The table lists the elastic constant C33, Young's modulus and effective electron mass of 6 crystals that contain phosphorus, calculated with PBEsol in VASP 6.6.1.

| crystal | C33 (GPa) | Young's modulus (GPa) | electron mass (mₑ) |
|---|---|---|---|
| Ga4In3P7 (R3m) | 153.14 | 104.76 | 0.1 |
| Al2Ga3InP6 (R3) | 173.20 | 114.01 | 0.1 |
| AlGaSbP (R3m) | 134.12 | 94.88 | 0.3 |
| Na3PSe4 (P-42_1c) | 37.47 | 25.12 | 0.5 |
| AlPSe4 (I-4) | 35.17 | 34.23 | 0.5 |
| BaLi4P2 (I4_1/amd) | 71.17 | 26.45 | 0.7 |

In most cases, a larger effective electron mass was accompanied by a lower Young's modulus. For BaLi4P2 and Na3PSe4, the relation was reversed: BaLi4P2 had the larger effective electron mass (0.7 mₑ, compared with 0.5 mₑ), yet its Young's modulus (26.45 GPa) was higher than that of Na3PSe4 (25.12 GPa). The 3 crystals that contain gallium had a mean effective electron mass of 0.2 mₑ, compared with 0.6 mₑ for the remainder.